### Maximum zone-centre phonon frequency without LO shift, volume per atom and minimum optical phonon frequency of crystals of space group Fmm2

Calculations with PET-OMAD-S in UPET 0.3.1 give the maximum zone-centre phonon frequency without LO shift, volume per atom and minimum optical phonon frequency of the 11 crystals of space group Fmm2 shown in the table.

| crystal | max. phonon at Γ, no LO shift (cm⁻¹) | volume per atom (Å³) | min. optical phonon at Γ (cm⁻¹) |
|---|---|---|---|
| V3WSi2 | 520.59 | 13.25 | 149 |
| W3Si5Ge | 413.33 | 13.63 | 133 |
| W3Si4Ge2 | 396.90 | 13.89 | 127 |
| Al3GaAs2N2 | 547.56 | 15.89 | 118 |
| Si3Sn | 458.64 | 24.49 | 94 |
| Si3Pb | 442.23 | 25.60 | 75 |
| Cs2Cu2Br3Cl3 | 363.69 | 27.63 | 38 |
| Na3As2PI2 | 627.25 | 32.15 | 36 |
| Cs2Ag2Br3Cl3 | 289.58 | 29.14 | 23 |
| Cs2Au2Br3Cl3 | 329.40 | 30.94 | 21 |
| Na3As2PBr2 | 631.43 | 29.11 | -62 |

- The minimum optical phonon frequency broadly runs against the volume per atom: crystals whose volume per atom is larger mostly have a lower minimum optical phonon frequency.
- Na3As2PI2 departs from this: its volume per atom is larger than that of Na3As2PBr2 (32.15 Å³ against 29.11 Å³), yet its minimum optical phonon frequency is higher (36 cm⁻¹ against -62 cm⁻¹).
- Along Cs2Cu2Br3Cl3 38 cm⁻¹, Cs2Ag2Br3Cl3 23 cm⁻¹, Cs2Au2Br3Cl3 21 cm⁻¹, with one element descending its group, the minimum optical phonon frequency drops at every step.

In the table, negative phonon frequencies denote imaginary frequencies, which indicate that the structure is not stable in this form.